This table gives calculated values of the band gap, effective electron mass and effective hole mass for 14 crystals of space group Cm. The calculations used GLLB-SC as implemented in GPAW. The calculations start from structures that had already been relaxed with PBE. The mean atomic mass follows from the formula alone and does not come from the calculations.

```
crystal      band gap (eV)  electron mass (mₑ)  mean atomic mass (u)  hole mass (mₑ)
ZnCdHgTe3            0.547                0.04                126.86            0.10
Zn5Te3Se2            1.534                0.10                 86.76            0.22
GaInN2               1.060                0.09                 53.14            0.25
MgZnCd2Te4           1.877                0.12                103.11            0.28
Ga4B3P7              1.181                0.34                 37.72            0.28
Mg2CdHgTe4           1.791                0.14                109.00            0.31
Zn3Be2Te3S2          1.029                0.20                 66.11            0.33
Si4SnC5              2.063                0.31                 29.11            0.66
Mg6Te3Se2S           3.787                0.26                 59.89            0.70
Al2InN3              2.884                0.24                 35.13            0.75
HfSi4C5              2.417                0.54                 35.09            0.96
HfGePb2N4            3.325                0.64                 90.19            0.99
YScGa4N6             4.195                0.38                 41.40            1.56
YAl2N3               4.008                0.30                 30.82            3.65
```

There is a tendency for a larger effective electron mass to go with a larger effective hole mass. One counterexample is Ga4B3P7, whose effective electron mass of 0.34 mₑ is larger than that of Al2InN3 (0.24 mₑ), although its effective hole mass, 0.28 mₑ, is smaller than the 0.75 mₑ of Al2InN3. Of the crystals in the table, HfGePb2N4 has the largest effective electron mass at 0.64 mₑ, and ZnCdHgTe3 has the smallest, at 0.04 mₑ. Grouping the table shows a mean effective electron mass of 0.14 mₑ among the 6 crystals that contain tellurium and of 0.35 mₑ among the remainder. Not all of these crystals have necessarily been made. Such calculations cannot tell which can be, and some exist only on paper.